# Crystals of space group I4/m that contain nitrogen and their calculated density, lattice parameter a and formation energy

For 8 crystals of space group I4/m that contain nitrogen, the density, lattice parameter a and formation energy were computed at the r2SCAN level with VASP. The results are collected in the table.

| crystal | density (g/cm³) | a (Å) | formation energy (eV/atom) |
|---|---|---|---|
| Ti4NbN5 | 6.013 | 6.761 | -1.8196 |
| V4N5 | 5.591 | 6.394 | -1.1576 |
| Ta4N5 | 13.060 | 6.872 | -1.2839 |
| ZrTi4N5 | 5.797 | 6.826 | -1.9368 |
| ZrHf4N5 | 12.530 | 7.157 | -1.9904 |
| Hf5CN4 | 13.664 | 7.181 | -1.8729 |
| HfTi4N5 | 7.311 | 6.806 | -1.9665 |
| Nb4N5 | 7.240 | 6.883 | -1.2847 |

Of all entries, the lattice parameter a is largest for Hf5CN4 (7.181 Å) and smallest for V4N5 (6.394 Å). Where the density is higher, the lattice parameter a is, as a rule, larger too.

Against this trend, the lattice parameter a of Ti4NbN5 (6.761 Å) is smaller than that of ZrTi4N5 (6.826 Å), even though the density of Ti4NbN5 (6.013 g/cm³) is higher than that of ZrTi4N5 (5.797 g/cm³). Along V4N5 6.394 Å, Nb4N5 6.883 Å, Ta4N5 6.872 Å, where only one element changes down a group of the periodic table, the lattice parameter a neither rises nor falls consistently. When the 3 crystals that contain hafnium are taken separately, their mean lattice parameter a is 7.048 Å, against 6.747 Å for all others.